Table of band gaps for crystals of the CdI2 type

For 6 crystals of the CdI2 type, the band gaps were calculated with HSE06@PBE, using GPAW, and the results are collected in the table. Before these calculations, the crystal structures had been relaxed with rev-vdW-DF2. No calculation enters the mean atomic mass, which follows from the composition given by each formula.

<table>
<tr><th>crystal</th><th>band gap (eV)</th><th>mean atomic mass (u)</th></tr>
<tr><td>MgCl2</td><td>6.85</td><td>31.7</td></tr>
<tr><td>MgI2</td><td>4.39</td><td>92.7</td></tr>
<tr><td>ZnI2</td><td>2.70</td><td>106.4</td></tr>
<tr><td>GeI2</td><td>2.59</td><td>108.8</td></tr>
<tr><td>ZrS2</td><td>1.78</td><td>51.8</td></tr>
<tr><td>SnSe2</td><td>0.93</td><td>92.2</td></tr>
</table>

No crystal here exceeds MgCl2 in band gap, which reaches 6.85 eV, and none falls below SnSe2, which comes to 0.93 eV. The band gap and the mean atomic mass show no clear relation in this table.